We use GPAW to calculate, with revPBE+D3, the band gaps of 9 crystals that contain magnesium. The table collects the results. The structures come from an earlier relaxation with PBE. The column of mean atomic mass needs no calculation. We read it off the formula.

| crystal | mean atomic mass (u) | band gap (eV) |
|---|---|---|
| Mg3ZnO4 (Pm-3m) | 25.29 | 2.21 |
| Mg3ZnO4 (C2/m) | 25.29 | 3.15 |
| Mg3ZnO4 (P4/mmm) | 25.29 | 2.55 |
| MgZn2O3 (P3m1) | 33.84 | 1.32 |
| Mg3Sn (Cmmm) | 47.91 | 0.00 |
| MgCdS2 (P3m1) | 50.21 | 2.00 |
| MgZnSe2 (P3m1) | 61.91 | 1.65 |
| MgIn2Sn (Cmmm) | 93.16 | 0.00 |
| MgHg3SeS3 (Pm) | 100.15 | 0.22 |

Where the band gap is larger, the mean atomic mass tends to be lower. The tendency fails for MgCdS2 against MgZn2O3: the band gap of MgCdS2 is larger (2.00 eV versus 1.32 eV), and still its mean atomic mass is higher (50.21 u versus 33.84 u). On average, the band gap is 2.18 eV for the 5 crystals that contain zinc and 0.56 eV for the others. As a rule, revPBE+D3 underestimates band gaps compared with measurement.